### Table of formation energy and elastic constant C12 for crystals that contain molybdenum

Listed below are the calculated formation energy and elastic constant C12 of 11 crystals that contain molybdenum. The calculations were done with rVV10 in the unnamed plane-wave code. No calculation is needed for the mean atomic mass, which follows from the formula.

```
crystal,structure,mean atomic mass (u),formation energy (eV/atom),C12 (GPa)
W3MoTe8,P-6m2,139.02,-0.02,28
WMoTe2Se2,P-6m2,115.49,-0.29,34
Mo4Te7Se,P3m1,113.00,-0.22,32
Mo3Te5Se,R3,111.65,-0.16,29
MoTeSe,P-3m1,100.84,-0.36,34
TaMoTe2S2,P3m1,99.37,-0.59,42
WMoSe4,P-6m2,99.28,-0.53,40
MoAsBr,P-6m2,83.59,-0.03,59
Hf3MoS8,P-3m1,73.99,-1.40,29
HfMoS4,P-6m2,67.11,-1.15,63
NbMoS4,P-6m2,52.85,-1.05,60
```

Looking down the table, one sees that the mean atomic mass mostly runs opposite to the elastic constant C12: crystals with a higher elastic constant C12 usually have a lower mean atomic mass. WMoTe2Se2 is an exception to this trend: its elastic constant C12 is higher than that of Hf3MoS8 (34 GPa against 29 GPa), yet its mean atomic mass is higher (115.49 u against 73.99 u). Of all entries, HfMoS4 shows the highest elastic constant C12, at 63 GPa, while W3MoTe8 shows the lowest elastic constant C12, at 28 GPa.